Calculated band gaps of crystals of space group R3m that contain tin

For 9 crystals of space group R3m that contain tin, the band gaps given here were obtained from r2SCAN calculations carried out with VASP 6.6.1. Before these calculations, all structures were relaxed with PBE. The column of mean atomic masses is taken from the formulas and does not come from the calculations.

\begin{tabular}{lrr}
\hline
crystal & mean atomic mass (u) & band gap (eV) \\
\hline
Si2GeSn2C3 & 50 & 0.00 \\
Li2MgGe2Sn & 50 & 0.00 \\
Si5Ge5Sn2C2 & 55 & 0.00 \\
Si2Ge5Sn & 67 & 0.00 \\
TiSnPb2O6 & 68 & 2.93 \\
ZrSnPb2O6 & 72 & 3.42 \\
HfSnPb2O6 & 81 & 3.45 \\
GeSnSe2 & 87 & 0.39 \\
ScTaPd2Sn2 & 113 & 0.56 \\
\hline
\end{tabular}

The mean atomic mass and the band gap tend to rise together: where the mean atomic mass is higher, the band gap is mostly larger too. GeSnSe2 and TiSnPb2O6 go against this: GeSnSe2 has the higher mean atomic mass of the two (87 u against 68 u), yet its band gap is smaller (0.39 eV against 2.93 eV). Taken separately, the 3 crystals that contain lead average 3.27 eV in band gap, and the rest average 0.16 eV. In the series TiSnPb2O6 2.93 eV, ZrSnPb2O6 3.42 eV, HfSnPb2O6 3.45 eV, each step down the group brings an increase in the band gap.

It should be kept in mind that calculations like these leave open whether all of the crystals can be made, as some exist only on paper.